**Calculated surface energy and mean nearest-neighbour distance for films that contain hafnium**

Listed below are 7 films that contain hafnium with their surface energy and mean nearest-neighbour distance, as calculated with r2SCAN in the unnamed code.

\begin{tabular}{lrrrr}
\hline
crystal & crystal structure & film & surface energy (J/m²) & mean nearest-neighbour distance (Å) \\
\hline
HfCu2P2(0001) & P-3m1 & 18.2 Å & 0.7 & 2.3427 \\
HfN(10-10) & NiAs type & 8.1 Å & 2.2 & 2.2122 \\
Hf2Ta3(001) & C2/m & 11.6 Å & 2.3 & 2.7766 \\
HfTiNbN3(11-20) & P3m1 & 9.3 Å & 2.5 & 2.0722 \\
Hf2NbVN4(010) & Cm & 6.2 Å & 2.7 & 2.0241 \\
Hf2TiN3(100) & P2\_1/m & 5.4 Å & 2.7 & 2.0095 \\
Hf2Ti2C3N(11-20) & R-3m & 4.7 Å & 3.7 & 2.1399 \\
\hline
\end{tabular}

Crystals with a higher surface energy tended to have a smaller mean nearest-neighbour distance. The tendency did not hold for Hf2Ti2C3N(11-20) and Hf2NbVN4(010). With a higher surface energy (3.7 J/m² against 2.7 J/m²), Hf2Ti2C3N(11-20) nevertheless had the larger mean nearest-neighbour distance of the two (2.1399 Å against 2.0241 Å).